This entry collects calculated values of the Debye temperature and Poisson's ratio for 16 crystals of two elements. All calculations were carried out in MACE at the MACE-MPA-0 level.

```
crystal               elastic Debye temperature (K)  Poisson's ratio
YBi (rock salt)                               206.8             0.25
Pd8Mo (I4/mmm)                                324.2             0.33
NaAs (P4/mmm)                                 285.8             0.28
AsTe (rock salt)                              226.8             0.29
ZnS (rock salt)                               399.7             0.27
Al3Co (Imm2)                                  392.0             0.37
TaTe4 (P4/mcc)                                189.3             0.24
Mg7Nb (Fm-3m)                                 351.4             0.30
CuIr2 (I4/mcm)                                241.2             0.41
Ta3Pt (Pm-3n)                                 314.5             0.35
ZrN (NiAs type)                               628.5             0.25
LaSn3 (Cu3Au type)                            192.3             0.31
Rh2Sb (antifluorite)                          280.7             0.35
PaN (NiAs type)                               260.4             0.38
Al5Co3 (Im-3m)                                522.5             0.31
NiPd (P4/nmm)                                 366.4             0.33
```

No consistent relation between the Poisson's ratio and the Debye temperature can be seen in these data. The highest Poisson's ratio in the table belongs to CuIr2 (0.41), the lowest to TaTe4 (0.24).